# Density and volume per atom in a set of crystals that contain hydrogen

This table gathers calculated density and volume per atom for 12 crystals that contain hydrogen. The calculations were done in SevenNet with SevenNet-0+D3(BJ). Note for the mean atomic mass: it comes from the formula alone, not from the calculations. Not every crystal in this set is necessarily one that can be made. Calculations like these do not settle that question, and some of the entries exist only on paper.

\begin{tabular}{lrrrr}
\hline
crystal & structure & density (g/cm³) & volume per atom (Å³) & mean atomic mass (u) \\
\hline
Ge2H2O3 & R-3 & 3.5 & 13.32 & 28 \\
RbH & rock salt & 2.7 & 27.04 & 43 \\
CsRbH2 & P4/mmm & 3.1 & 29.27 & 55 \\
CsH & rock salt & 3.6 & 31.09 & 67 \\
NaHSeO4 & P2\_1/c & 3.0 & 13.04 & 24 \\
Ca2HN & P-3m1 & 2.5 & 15.89 & 24 \\
H2O & I4\_1/amd & 1.6 & 6.20 & 6 \\
Sr2HN & R-3m & 4.1 & 19.10 & 48 \\
SrGaGeH & P3m1 & 5.1 & 18.66 & 58 \\
CsNaH2O2 & Pm & 2.9 & 17.91 & 32 \\
KCdHCO3 & P-6m2 & 3.6 & 13.92 & 30 \\
MgAl2H8 & P-3m1 & 1.1 & 11.56 & 8 \\
\hline
\end{tabular}

CsH has the largest volume per atom here, 31.09 Å³, while H2O has the smallest volume per atom, 6.20 Å³. On the whole, the mean atomic mass goes up with the volume per atom: where the volume per atom is larger, the mean atomic mass tends to be higher too. The tendency does not hold everywhere. Compare RbH and SrGaGeH: the volume per atom is 27.04 Å³ for RbH and 18.66 Å³ for SrGaGeH, while the mean atomic mass is 43 u for RbH and 58 u for SrGaGeH, so the mean atomic mass of RbH is lower.